The table lists minimum direct gaps for 12 crystals that contain indium, calculated with PBE+D3 in GPAW. Atomic positions and cell parameters were taken from a preceding PBE relaxation. Unlike the other quantities, the mean atomic mass requires no calculation of the crystal. It is fixed by the formula.

| crystal | structure | mean atomic mass (u) | minimum direct gap (eV) |
|---|---|---|---|
| AlInCu2O4 | P-3m1 | 41.6 | 1.22 |
| GaInO3 | Cm | 46.5 | 1.13 |
| AlGa3In2P6 | Cm | 54.3 | 1.06 |
| In2O3 | R-3c | 55.5 | 1.04 |
| AlIn3O6 | Cm | 46.7 | 1.01 |
| Al3InAs4 | Pm | 61.9 | 1.00 |
| In2O3 | Ia-3 | 55.5 | 0.94 |
| ZnIn2Te4 | I-4 | 115.1 | 0.84 |
| AlInCu2S4 | I-4 | 49.6 | 0.68 |
| GaInN2 | R-3m | 53.1 | 0.54 |
| AlInAs2 | P-4m2 | 72.9 | 0.50 |
| Al2InP2N | I-4m2 | 40.8 | 0.27 |

Minimum direct gap and mean atomic mass do not follow each other in any evident way here. The largest minimum direct gap in the table belongs to AlInCu2O4 (1.22 eV), the smallest to Al2InP2N (0.27 eV).